Below are 16 point defects in crystals that contain copper. For each, the change in volume per atom and distance to the site's neighbours are given. The values come from PET-OMat-S calculations in UPET 0.3.1.

<table>
<tr><th>crystal</th><th>crystal structure</th><th>defect</th><th>change in volume (%)</th><th>mean distance to neighbours (Å)</th></tr>
<tr><td>CuO</td><td>P4_2/mmc</td><td>25% Ag</td><td>8.86</td><td>2.21</td></tr>
<tr><td>AlNiCu2</td><td>P2/m</td><td>25% Au, +3.6% biaxial strain in the (010) plane</td><td>4.68</td><td>2.64</td></tr>
<tr><td>Cu3Sn</td><td>P6_3/mmc</td><td>16.7% Pt</td><td>2.88</td><td>2.77</td></tr>
<tr><td>Cu</td><td>fcc</td><td>Ge-doped, cell of 27 atoms</td><td>1.28</td><td>2.58</td></tr>
<tr><td>Cu3PS4</td><td>Pmn2_1</td><td>3.12% Sb</td><td>1.27</td><td>2.51</td></tr>
<tr><td>CoCu</td><td>NiAs type</td><td>Pd-doped, cell of 36 atoms</td><td>1.05</td><td>2.56</td></tr>
<tr><td>LaCu2Si2</td><td>I4/mmm</td><td>As-doped, cell of 25 atoms</td><td>0.74</td><td>2.55</td></tr>
<tr><td>Al2NiCu</td><td>P4/mmm</td><td>25% Ga</td><td>0.74</td><td>2.72</td></tr>
<tr><td>La2CuAgSi2</td><td>P-6m2</td><td>Cd-doped, cell of 24 atoms</td><td>0.72</td><td>2.54</td></tr>
<tr><td>SrCu2Sb2</td><td>Cmme</td><td>Pd-doped, cell of 30 atoms</td><td>0.42</td><td>2.72</td></tr>
<tr><td>Al6Cu3IrRu4</td><td>Amm2</td><td>8.33% Ga</td><td>0.22</td><td>2.79</td></tr>
<tr><td>In4CuAg3Te8</td><td>P-4</td><td>Sb-doped, cell of 32 atoms</td><td>-0.23</td><td>2.74</td></tr>
<tr><td>Mg6GaCu</td><td>Amm2</td><td>Mn-doped, cell of 32 atoms</td><td>-1.43</td><td>2.93</td></tr>
<tr><td>Al4CuRh</td><td>I422</td><td>Ni-doped, cell of 24 atoms</td><td>-1.63</td><td>2.52</td></tr>
<tr><td>Cu4SiGeO8</td><td>I-4</td><td>12.5% N</td><td>-1.90</td><td>1.79</td></tr>
<tr><td>Cu4Te3Se</td><td>P-6m2</td><td>P-doped, cell of 32 atoms</td><td>-1.91</td><td>2.45</td></tr>
</table>

The distance to the site's neighbours is largest for Mn-doped Mg6GaCu, 2.93 Å, and smallest for Cu4SiGeO8 with 12.5% N, 1.79 Å. The change in volume per atom does not predict the distance to the site's neighbours here. No clear tendency is visible. Same change in volume per atom, nearly: -1.90 % for Cu4SiGeO8 with 12.5% N, -1.91 % for P-doped Cu4Te3Se. The distance to the site's neighbours, however, is 1.79 Å and 2.45 Å.